The electron affinity and minimum direct gap given here for 6 films that contain tellurium are results of r2SCAN+D4 calculations carried out with the unnamed code.

```
crystal           crystal structure    film  electron affinity (eV)  minimum direct gap (eV)
Mg2Zn3Te5(010)                  R3m   6.6 Å                     3.3                     2.57
ZnBe3TeSe2S(010)                 Cm   3.8 Å                     3.5                     2.46
ZnTe(110)               zinc blende   8.7 Å                     3.1                     2.36
BeTe(110)               zinc blende   5.9 Å                     4.1                     2.27
LaBiTeO2(100)                  I4mm   8.1 Å                     2.2                     1.80
CdTe(10-10)                wurtzite  16.2 Å                     3.9                     1.59
```

Sorting by the minimum direct gap does not bring the electron affinity into any recognisable order. For the 3 crystals that contain zinc, the minimum direct gap averages 2.46 eV. The remaining crystals average 1.89 eV.